Point defects in crystals that contain chlorine: substitution energy, distance to the site's neighbours, gap between filled and empty levels and maximum atomic spin moment

The table lists substitution energy, distance to the site's neighbours, gap between filled and empty levels and maximum atomic spin moment for 10 point defects in crystals that contain chlorine. All values are calculated with PBE in VASP 6.6.1.

```
crystal    crystal structure                                                                defect  substitution energy (eV)  mean distance to neighbours (Å)  gap between filled and empty levels (eV)  max. spin moment of an atom (μB)
TiZnCl2O2                  –                                      S-doped, sheet, cell of 24 atoms                     2.441                           2.4842                                       0.8                             0.512
LaCl3                 P6_3/m                                             S-doped, cell of 24 atoms                     2.782                           3.2966                                       0.7                             0.480
BaMgCl2F2                 Cm                                            Se-doped, cell of 24 atoms                     3.007                           2.6305                                       0.6                             0.431
Li4Br3Cl               Pm-3m                                             S-doped, cell of 32 atoms                     2.655                           2.6676                                       0.5                             0.454
Na2HCl                  C2/m  S-doped, +0.5% biaxial strain in the (10-10) plane, cell of 36 atoms                     3.277                           2.8179                                       0.2                             0.462
KAuCl4                P2_1/c                                            Zn-doped, cell of 24 atoms                    -0.634                           2.3018                                       0.2                             0.163
SrCl2               fluorite                                             S-doped, cell of 24 atoms                     3.388                           3.0644                                       0.0                             0.440
Cs2PbCl6               Fm-3m                                            Ga-doped, cell of 36 atoms                     0.095                           2.3885                                       0.0                             0.115
ScAlCl6                  R-3                                            Hg-doped, cell of 32 atoms                     5.056                           2.6269                                       0.0                             0.074
Ca3PCl3                Pm-3m                                            Ge-doped, cell of 28 atoms                     2.796                           2.9227                                       0.0                             0.249
```

- Crystals with a larger gap between filled and empty levels mostly have a larger maximum atomic spin moment.
- An exception is Zn-doped KAuCl4: its gap between filled and empty levels is larger than that of S-doped SrCl2 (0.2 eV against 0.0 eV), yet its maximum atomic spin moment is smaller (0.163 μB against 0.440 μB).
- A further exception: although the gap between filled and empty levels of Se-doped BaMgCl2F2 (0.6 eV) is larger than that of S-doped Na2HCl (0.2 eV), the maximum atomic spin moment of Se-doped BaMgCl2F2 (0.431 μB) is smaller than that of S-doped Na2HCl (0.462 μB).
- S-doped TiZnCl2O2 tops the table in maximum atomic spin moment with 0.512 μB, and Hg-doped ScAlCl6 comes last with 0.074 μB.